The linear thermal expansion coefficient at 300 K, entropy at 298 K, longitudinal speed of sound and lattice parameter a of 11 crystals of the CsCl type were calculated with Quantum ESPRESSO 7.5 at the PBEsol level and are collected in the table.

| crystal | linear thermal expansion at 300 K (×10⁻⁶/K) | entropy at 298 K (J/(K·mol of atoms)) | longitudinal speed of sound (km/s) | a (Å) |
|---|---|---|---|---|
| AlRh | 9 | 25 | 6.5 | 2.9730 |
| AlRu | 8 | 25 | 6.8 | 2.9751 |
| VMo | 6 | 26 | 6.3 | 3.0334 |
| TiRu | 6 | 26 | 6.7 | 3.0447 |
| TiRe | 6 | 30 | 5.2 | 3.0821 |
| MgRh | 12 | 30 | 5.4 | 3.0850 |
| ReW | 6 | 39 | 5.2 | 3.1178 |
| NbW | 5 | 32 | 5.1 | 3.2033 |
| ZrZn | 9 | 36 | 5.1 | 3.2881 |
| LiPb | 27 | 41 | 2.6 | 3.5094 |
| SrTl | 20 | 55 | 2.7 | 4.0141 |

In most cases a crystal with a larger lattice parameter a also has a higher entropy at 298 K. One exception is NbW, whose lattice parameter a of 3.2033 Å is larger than the 3.1178 Å of ReW, whilst its entropy at 298 K, 32 J/(K·mol of atoms), is lower than 39 J/(K·mol of atoms).